Listed here are 9 crystals of four elements with their formation energy, mean nearest-neighbour distance and band gap. The values were calculated with r2SCAN, using the unnamed code.

| crystal | formation energy (eV/atom) | mean nearest-neighbour distance (Å) | band gap (eV) |
|---|---|---|---|
| CdPbAsP (Cc) | -0.032 | 2.61 | 0.0 |
| Sr2GaSbO6 (I4/m) | -2.472 | 2.10 | 2.2 |
| BaSrCuO3 (Pmmn) | -2.237 | 2.16 | 0.0 |
| BaAl2SnO6 (P4/mmm) | -2.439 | 2.00 | 0.0 |
| Ta3WMoC5 (Imm2) | -0.378 | 2.20 | 0.0 |
| Al3NiRhRu (P4mm) | -0.886 | 2.53 | 0.0 |
| Ca2AgAuSb4 (P-4m2) | -0.552 | 3.02 | 0.0 |
| ZrHfPb2O6 (Pmm2) | -2.727 | 2.13 | 2.6 |
| ThLa2Cd3Ir3 (Amm2) | -0.626 | 2.89 | 0.0 |

On the whole, the mean nearest-neighbour distance is larger where the formation energy is higher. One exception is CdPbAsP: its formation energy of -0.032 eV/atom is higher than the -0.552 eV/atom of Ca2AgAuSb4, but its mean nearest-neighbour distance, 2.61 Å, is smaller than that of Ca2AgAuSb4, 3.02 Å.